**Band gap on the k-point mesh and net spin moment per atom outside the frozen 4f shells across crystals that contain chromium**

The table below lists the band gap on the k-point mesh and net spin moment per atom outside the frozen 4f shells of 6 crystals that contain chromium, calculated with PBE+U in VASP 6.6.1. Zero stands for any gap under 0.1 eV.

| crystal | structure | gap on the k-point mesh (eV) | net moment per atom, without frozen 4f (μB) |
|---|---|---|---|
| La3SmCr4O12 | Pm | 3.06 | 0.000 |
| TbCrO3 | Pnma | 3.12 | 0.000 |
| Li2Pr2Cr3O10 | C2/m | 0.66 | 0.353 |
| ErCr7O12 | Im-3 | 0.55 | 1.050 |
| CaPrCrO4 | Cmc2_1 | 3.28 | 0.000 |
| SmCrTeO6 | P-31c | 2.70 | 0.333 |

On the whole, the larger the net spin moment per atom outside the frozen 4f shells, the smaller the band gap on the k-point mesh.